This table gathers volume per atom and bulk modulus for 18 crystals that contain boron. All of them came from PBEsol calculations run in the unnamed code.

```
crystal            volume per atom (Å³)  bulk modulus (GPa)
AlB5N6 (P3m1)                     6.600              330.96
MgAl3B8 (Pmmm)                    8.591              186.02
Al5B3N8 (Pm)                      8.680              239.46
Co5B2 (C2/c)                      8.880              273.33
WB2 (P6_3/mmc)                    9.057              337.82
WB3 (R-3m)                        9.069              300.46
YB6 (Pm-3m)                       9.672              177.54
LuGaB4 (Cmmm)                     9.940              174.08
HfTiB2 (Pmn2_1)                  11.571              208.81
GaB3As4 (P3m1)                   15.519              112.06
AlBP2 (P-4m2)                    15.697              115.70
Ga3B2P5 (R3m)                    16.533              104.96
Ga3InB2P6 (C2)                   17.462              100.72
Al3BAsP3 (Pmm2)                  18.582               94.24
AlB5Sb6 (P3m1)                   19.356               86.66
Al2Ga3In2BP8 (Pm)                20.169               84.21
AlB2Sb3 (C222_1)                 21.247               81.10
Al3InBAs5 (R3m)                  22.026               72.90
```

Where the bulk modulus was higher, the volume per atom was usually smaller. The tendency did not hold for WB3 and MgAl3B8. Although WB3 had the higher bulk modulus, 300.46 GPa against 186.02 GPa, its volume per atom was larger (9.069 Å³ against 8.591 Å³). The 3 crystals that contain indium had a mean volume per atom of 19.886 Å³, the rest one of 12.600 Å³. The calculations left open whether all of these crystals could be made. A few existed only as predictions on paper.